## Values of minimum direct gaps calculated for crystals that contain selenium

The minimum direct gaps reported here for 12 crystals that contain selenium are calculated values. They were obtained with the unnamed plane-wave code, using HSE03. Prior to these calculations, all structures had been relaxed with PBE. Unlike the other columns, the mean atomic mass is not obtained from the calculations but from the formula of each crystal.

```
crystal	minimum direct gap (eV)	mean atomic mass (u)
TiSe2O6 (P2_1/c)	3.803	33.53
Mg6TeSe4S (P3m1)	2.183	51.78
Mg3HgSeS3 (P3m1)	1.967	56.08
Li2CdGeSe4 (I-42m)	2.064	64.35
Zn6TeSe4S (P3m1)	1.130	72.32
BaZnSeO (Pm)	1.739	74.42
CdCu2GeSe4 (I-42m)	0.527	78.50
CdAg2GeSe4 (I-42m)	0.546	89.58
CdSe (wurtzite)	1.316	95.69
Cd6TeSe4S (P3m1)	0.598	95.83
Pb6Te2SeS3 (C2/m)	0.887	139.46
Pb6TeSe4S (P-6m2)	1.203	143.23
```

Of the crystals listed, TiSe2O6 has the largest minimum direct gap (3.803 eV) and CdCu2GeSe4 the smallest minimum direct gap (0.527 eV). The mean atomic masses and minimum direct gaps in the table are broadly anticorrelated: crystals with a higher mean atomic mass mostly show a smaller minimum direct gap.

An exception to this trend is Pb6TeSe4S: its mean atomic mass is higher than that of CdCu2GeSe4 (143.23 u vs 78.50 u), yet its minimum direct gap is larger (1.203 eV vs 0.527 eV). The mean minimum direct gap amounts to 1.010 eV for the 5 crystals that contain cadmium and to 1.845 eV for all other crystals in the table.